**Calculated band gaps for crystals that contain oxygen**

Calculated with HSE06@PBE in GPAW, the band gaps of 8 crystals that contain oxygen are listed here. Structures come from an earlier relaxation with r2SCAN. Mean atomic mass needs no calculation and is derived from the formula.

```
crystal             mean atomic mass (u)  band gap (eV)
TaTl3O4 (I-43m)                    107.3          3.353
BaZr2SnO6 (I-42m)                   53.4          3.703
CsLaNb2O7 (P4/mmm)                  51.8          3.529
TaNbO5 (Cm)                         50.6          4.684
La2YAlO6 (P4/mmm)                   49.0          3.776
SrGeO3 (P6_3mc)                     41.6          5.189
YAlO3 (R-3c)                        32.8          6.996
AlPO4 (P3_121)                      20.3          7.741
```

A higher mean atomic mass tends to go with a smaller band gap, with some exceptions. BaZr2SnO6 and CsLaNb2O7 go against this tendency. The mean atomic mass of BaZr2SnO6 is 53.4 u and that of CsLaNb2O7 is 51.8 u, but the band gap of BaZr2SnO6, 3.703 eV, is larger than that of CsLaNb2O7, 3.529 eV. AlPO4 has the largest band gap in the table, 7.741 eV. The smallest belongs to TaTl3O4, with 3.353 eV. Averaged over the 3 crystals that contain aluminium, the band gap is 6.171 eV, against 4.092 eV for the rest.